## The volume per atom, transverse speed of sound and elastic constant C33 of crystals of space group P-6m2

The unnamed code was used to compute the volume per atom, transverse speed of sound and elastic constant C33 of 13 crystals of space group P-6m2 with PBEsol. The table collects the results.

\begin{tabular}{lrrr}
\hline
crystal & volume per atom (Å³) & transverse speed of sound (km/s) & C33 (GPa) \\
\hline
RbPb2AsBr2 & 32.470 & 1.5 & 57.99 \\
InAg6Sn & 17.956 & 1.8 & 166.20 \\
CoCu2Ag & 12.624 & 2.4 & 260.83 \\
Nb2MoCN2 & 10.571 & 4.9 & 754.91 \\
VMo3N4 & 9.518 & 5.0 & 820.93 \\
Fe7Ru & 10.308 & 4.5 & 655.83 \\
In2Ni3Cu & 15.435 & 2.6 & 219.43 \\
Ta3WN4 & 10.468 & 3.8 & 811.10 \\
Fe3Ge2 & 12.986 & 3.1 & 348.36 \\
NbMo3N4 & 10.012 & 5.1 & 782.21 \\
BaAs & 34.817 & 1.8 & 52.58 \\
TaMo3N4 & 10.018 & 4.7 & 799.76 \\
Nb5C2N3 & 10.888 & 4.8 & 809.53 \\
\hline
\end{tabular}

The volume per atom and the transverse speed of sound tend to move in opposite directions. Where the volume per atom is larger, the transverse speed of sound is usually lower. Not every crystal fits. Nb2MoCN2 has a larger volume per atom than Fe7Ru, 10.571 Å³ against 10.308 Å³. Yet its transverse speed of sound is higher, 4.9 km/s against 4.5 km/s. Take the series VMo3N4 5.0 km/s, NbMo3N4 5.1 km/s, TaMo3N4 4.7 km/s. One element goes down its group, but the transverse speed of sound follows no steady direction.